**A comparison of transverse speed of sound, Poisson's ratio and longitudinal speed of sound for crystals of two elements**

Using Tersoff in LAMMPS, the transverse speed of sound, Poisson's ratio and longitudinal speed of sound were calculated for 12 crystals of two elements, and these values make up the table below. It should be said that the mean atomic mass does not come from the calculations but simply from the formula of each crystal.

```
crystal            transverse speed of sound (km/s)  Poisson's ratio  mean atomic mass (u)  longitudinal speed of sound (km/s)
GaAs (wurtzite)                               2.715           0.2736                    72                                 4.9
SiGe7 (Amm2)                                  2.998           0.2515                    67                                 5.2
Si3Ge5 (P-43m)                                3.647           0.2213                    56                                 6.1
SiGe (Imm2)                                   3.761           0.2347                    50                                 6.4
SiGe (P3m1)                                   3.769           0.2337                    50                                 6.4
Si9Ge5 (R3m)                                  3.969           0.2446                    44                                 6.8
Si7Ge3 (Imm2)                                 4.063           0.2489                    41                                 7.0
Si7Ge3 (Cm)                                   4.047           0.2506                    41                                 7.0
ZnO (zinc blende)                             2.865           0.3543                    41                                 6.0
ZnO (wurtzite)                                2.879           0.3531                    41                                 6.0
Si9Ge (I-4)                                   4.447           0.2667                    33                                 7.9
Si11Ge (Pmm2)                                 4.486           0.2682                    32                                 8.0
```

Crystals with a higher longitudinal speed of sound tend to have a higher transverse speed of sound as well, although this is a general tendency and not a strict rule. An example that breaks the trend is ZnO (zinc blende), whose longitudinal speed of sound of 6.0 km/s is higher than the 5.2 km/s of SiGe7, but whose transverse speed of sound of 2.865 km/s is lower than the 2.998 km/s of SiGe7. Si3Ge5 and ZnO (wurtzite) have nearly the same longitudinal speed of sound (6.1 km/s and 6.0 km/s), but their transverse speed of sound differs clearly, being 3.647 km/s for Si3Ge5 and 2.879 km/s for ZnO (wurtzite). The transverse speed of sound ranges from 2.715 km/s for GaAs, which has the lowest transverse speed of sound, up to 4.486 km/s for Si11Ge, which has the highest transverse speed of sound. The 9 crystals that contain germanium have a mean transverse speed of sound of 3.910 km/s, compared with 2.820 km/s for the rest.